Results table: bulk modulus and transverse speed of sound of crystals that contain silicon

The table below lists the bulk modulus and transverse speed of sound of 9 crystals that contain silicon, calculated with GFN1-xTB in tblite.

| crystal | structure | bulk modulus (GPa) | transverse speed of sound (km/s) |
|---|---|---|---|
| Si4GeSn3 | P2 | 69 | 2.22 |
| Si5Ge4Sn3 | P3m1 | 64 | 2.57 |
| Si2Ge7Sn | Imm2 | 72 | 2.72 |
| Si3Sn | Cmcm | 80 | 2.98 |
| Si9Sn | I-4 | 86 | 4.00 |
| SiGe7Sn2 | Imm2 | 70 | 2.49 |
| Si5Sn3 | C2/c | 76 | 2.74 |
| SiC3 | Imm2 | 301 | 8.07 |
| TiSi3C4 | Amm2 | 183 | 5.39 |

Transverse speed of sound and bulk modulus tend to rise together here, with some exceptions. Against the tendency, Si5Ge4Sn3 shows a higher transverse speed of sound than Si4GeSn3 (2.57 km/s vs. 2.22 km/s), while its bulk modulus is lower (64 GPa vs. 69 GPa). The highest transverse speed of sound in the table belongs to SiC3 (8.07 km/s), the lowest to Si4GeSn3 (2.22 km/s). The 4 crystals that contain germanium have a mean transverse speed of sound of 2.50 km/s. The others average 4.64 km/s.